Calculated density of states near the Fermi level and defect formation energy for point defects in crystals that contain tantalum

Here are calculated values for 7 point defects in crystals that contain tantalum, covering density of states near the Fermi level and defect formation energy, obtained with PBEsol using GPAW 26.7.0.

```
crystal     crystal structure                                             defect  DOS within 0.4 eV of the Fermi level (states/eV per atom)  defect formation energy (eV)
TaNbMo2C2                P3m1         Mo vacancy (site 2 of 2), cell of 23 atoms                                                      0.436                         4.338
Ti3TaSi4                 Pmmm         Si vacancy (site 1 of 2), cell of 31 atoms                                                      0.652                         2.266
Ta5Ge3                 I4/mcm         Ta vacancy (4-fold site), cell of 31 atoms                                                      0.382                         1.649
TaMnAl10                 P312         Al vacancy (site 2 of 5), cell of 35 atoms                                                      0.402                         1.472
HfTi2TaSi8                 Pm  Ti-on-Si antisite (site 6 of 8), cell of 24 atoms                                                      0.389                         0.345
HfTa2NbC4              I4/mmm                Nb-on-Ta antisite, cell of 32 atoms                                                      0.293                         0.075
TaSiC2                 P6_3mc                   F interstitial, cell of 33 atoms                                                      0.329                        −1.843
```

Looking at the density of states near the Fermi level, the extremes are the Si vacancy in Ti3TaSi4 at 0.652 states/eV per atom and the Nb-on-Ta antisite in HfTa2NbC4 at 0.293 states/eV per atom. There is a general tendency for the density of states near the Fermi level to be higher where the defect formation energy is higher, with some exceptions. One pair that goes against the trend is the Mo vacancy in TaNbMo2C2 and the Si vacancy in Ti3TaSi4. The defect formation energy is 4.338 eV for the Mo vacancy in TaNbMo2C2 and 2.266 eV for the Si vacancy in Ti3TaSi4, while the density of states near the Fermi level is 0.436 states/eV per atom and 0.652 states/eV per atom, so the density of states near the Fermi level of the Mo vacancy in TaNbMo2C2 is lower despite its higher defect formation energy. All defects here are neutral, with energies given for atoms exchanged with the pure elements.